The table below collects the elastic constant C44 and bulk modulus for 10 crystals that contain yttrium. Every value comes from a SevenNet-0 calculation carried out in SevenNet.

```
crystal           C44 (GPa)  bulk modulus (GPa)
Y3AlN4 (R-3m)          91.1               172.7
Y3GaN4 (R-3m)          67.7               156.3
YSc2AlO6 (P-6m2)       60.3               151.7
Y3GaO6 (R3)            60.1               140.8
Y3InN4 (R-3m)          54.4               140.0
Y2O3 (R-3c)            62.3               137.8
YInN2 (P3m1)           40.2               102.6
YAgF4 (R-3m)           12.1                64.9
KYF4 (R-3m)            25.1                51.1
Li3Y (Fm-3m)           11.3                23.0
```

A higher elastic constant C44 mostly goes together with a higher bulk modulus in this set, with some exceptions. Set against Y3GaO6, Y2O3 breaks the pattern: with 62.3 GPa its elastic constant C44 is higher than the 60.1 GPa of Y3GaO6, but with 137.8 GPa its bulk modulus is lower than the 140.8 GPa of Y3GaO6.